Listed below are the formation energy and band gap of 7 crystals of space group R-3m that contain fluorine. All values were calculated at the r2SCAN level, with VASP 6.6.1 used throughout.

| crystal | formation energy (eV/atom) | band gap (eV) |
|---|---|---|
| NaHgF2 | −1.9389 | 0.000 |
| Sr2NF | −2.1021 | 1.939 |
| NaInF2 | −2.3721 | 0.000 |
| KHF2 | −2.4185 | 7.383 |
| SrPbF4 | −3.4572 | 4.975 |
| LiScF4 | −3.8008 | 6.559 |
| NaScF4 | −3.8380 | 6.847 |

The formation energy of NaInF2, −2.3721 eV/atom, is close to that of KHF2, −2.4185 eV/atom. The band gap, however, is 0.000 eV for NaInF2 and 7.383 eV for KHF2. A higher formation energy is, in most cases, accompanied by a smaller band gap. Not every pair fits. For KHF2 the formation energy is −2.4185 eV/atom and the band gap is 7.383 eV. For LiScF4 they are −3.8008 eV/atom and 6.559 eV. The band gap of KHF2 is larger, although its formation energy is higher. For the 3 entries that contain sodium, the band gap averages 2.282 eV. The remaining entries average 5.214 eV.